Outward shift of the neighbours, maximum shift of a host atom and defect formation energy results for point defects in crystals that contain lithium

All values in this table were calculated with PET-MAD-S 1.6, using UPET. It covers the outward shift of the neighbours, maximum shift of a host atom and defect formation energy of 9 point defects in crystals that contain lithium.

| crystal | crystal structure | defect | mean outward shift of neighbours (Å) | max. shift of a host atom (Å) | defect formation energy (eV) |
|---|---|---|---|---|---|
| LiB2C4 | Amm2 | C vacancy (site 1 of 3), cell of 27 atoms | 0.214 | 0.279 | 2.64 |
| LiAgSe | P2_1 | Ag-on-Li antisite (4-fold site), cell of 24 atoms | 0.113 | 0.369 | 1.90 |
| LiIn2CuTe4 | I-4 | In-on-Li antisite, +2% biaxial strain in the (001) plane, cell of 32 atoms | 0.108 | 0.125 | 2.08 |
| LiAl2Pt | Heusler | Al-on-Li antisite, cell of 32 atoms | 0.053 | 0.053 | 1.68 |
| LiIn | CsCl type | Li-on-In antisite, cell of 32 atoms | 0.001 | 0.041 | -0.62 |
| LiGaAg2 | Heusler | Li-on-Ga antisite, cell of 32 atoms | -0.005 | 0.021 | 0.12 |
| LiCu3 | I4/mmm | Cu vacancy (site 2 of 2), −0.5% biaxial strain in the (110) plane, cell of 31 atoms | -0.012 | 0.158 | 1.08 |
| LiSb | P4/mmm | Sb vacancy, cell of 31 atoms | -0.023 | 0.151 | -0.40 |
| LiSbTe2 | R-3m | Li-on-Sb antisite, −1% biaxial strain in the (0001) plane, cell of 28 atoms | -0.061 | 0.245 | -1.16 |

A higher defect formation energy mostly went together with a larger outward shift of the neighbours. The Cu vacancy in LiCu3 and the Li-on-In antisite in LiIn went against this trend. The Cu vacancy in LiCu3 had the higher defect formation energy of the two (1.08 eV against -0.62 eV), yet its outward shift of the neighbours was smaller: -0.012 Å against 0.001 Å. The largest outward shift of the neighbours in the table belonged to the C vacancy in LiB2C4, at 0.214 Å, and the smallest to the Li-on-Sb antisite in LiSbTe2, at -0.061 Å. The defects were treated as neutral. Energies were referenced to exchange of atoms with the pure elements.